**Computed band gap and electron affinity, films that contain oxygen**

I used GPAW with local orbitals with PBE to calculate the band gap and electron affinity of the 10 films that contain oxygen in this table.

```
crystal      crystal structure    film  band gap (eV)  electron affinity (eV)
NbNO(110)               I4_1md   5.6 Å           1.73                    4.70
MgSiO3(100)               C2/m  15.6 Å           2.96                    3.58
GeO2(001)             P4_32_12   5.5 Å           2.14                    5.67
CaV2O6(010)               C2/m   3.7 Å           2.48                    4.66
TaAlO4(001)               C2/m  18.6 Å           3.57                    3.35
GePbO4(010)               Cmmm   6.9 Å           0.37                    7.06
SiO2(0001)              P3_221   5.5 Å           3.61                    4.40
AgIO4(110)               I-42m  14.7 Å           0.41                    6.19
TiO2(010)                 Pnma   5.7 Å           3.29                    4.48
ScPO4(110)            I4_1/amd   4.7 Å           3.86                    3.84
```

I get the largest band gap for ScPO4(110), at 3.86 eV, and the smallest band gap for GePbO4(010), at 0.37 eV. As a rule in this table, a larger band gap goes together with a smaller electron affinity. SiO2(0001) and MgSiO3(100) go against this. SiO2(0001) has the larger band gap of the two, 3.61 eV compared with 2.96 eV, but its electron affinity, 4.40 eV, is larger than the 3.58 eV of MgSiO3(100). ScPO4(110) and TaAlO4(001) also go against the trend: ScPO4(110) has the larger band gap (3.86 eV against 3.57 eV), yet its electron affinity is larger, 3.84 eV against 3.35 eV for TaAlO4(001).